### Calculated shear modulus, longitudinal speed of sound and mean nearest-neighbour distance for crystals of space group Pm

Each row gives shear modulus, longitudinal speed of sound and mean nearest-neighbour distance for one of 18 crystals of space group Pm. The numbers were calculated with PET-OMat-S, using UPET 0.3.1.

| crystal | shear modulus (GPa) | longitudinal speed of sound (km/s) | mean nearest-neighbour distance (Å) |
|---|---|---|---|
| Cu3TeSe | 11.62 | 3.39 | 2.5309 |
| InCuAg4Sn2 | 12.75 | 3.00 | 2.8200 |
| Zn3Pd3GeSn | 18.71 | 3.72 | 2.7067 |
| TiNiIr2Si4 | 19.24 | 4.28 | 2.3559 |
| MgCu3O4 | 22.06 | 4.90 | 1.9468 |
| AlIn7Sb2N6 | 24.93 | 3.53 | 2.1970 |
| Ni3Sn2BiSb | 36.81 | 3.89 | 2.6170 |
| Pd3Pt3SiGe2 | 38.61 | 4.07 | 2.4869 |
| VPd3Pt2Si3 | 46.78 | 4.70 | 2.4620 |
| Nb3Co3Si2GeSn | 53.67 | 5.51 | 2.3960 |
| ZrWO5 | 57.01 | 5.51 | 1.9331 |
| Co2NiPtGe4 | 57.52 | 4.79 | 2.3916 |
| Ni2PtIrSi2Ge2 | 67.79 | 4.94 | 2.3716 |
| Co2Ni2SiGe | 73.87 | 5.92 | 2.3278 |
| Co2Ni8PdPt | 84.02 | 5.39 | 2.4535 |
| Ta7NbC2N2 | 104.59 | 5.19 | 2.1811 |
| HfW2MoN4 | 177.41 | 6.48 | 2.1955 |
| Hf5WMo2N8 | 190.49 | 6.50 | 2.2228 |

Crystals with a higher longitudinal speed of sound mostly have a higher shear modulus as well. An example against the trend: MgCu3O4 has a longitudinal speed of sound of 4.90 km/s, Pd3Pt3SiGe2 one of 4.07 km/s. The shear modulus of MgCu3O4 is 22.06 GPa, which is lower than 38.61 GPa for Pd3Pt3SiGe2.

The highest shear modulus in the table belongs to Hf5WMo2N8, at 190.49 GPa. The lowest belongs to Cu3TeSe, at 11.62 GPa. Among the entries, 3 contain tungsten. Their shear modulus averages 141.64 GPa, while the other crystals average 44.86 GPa.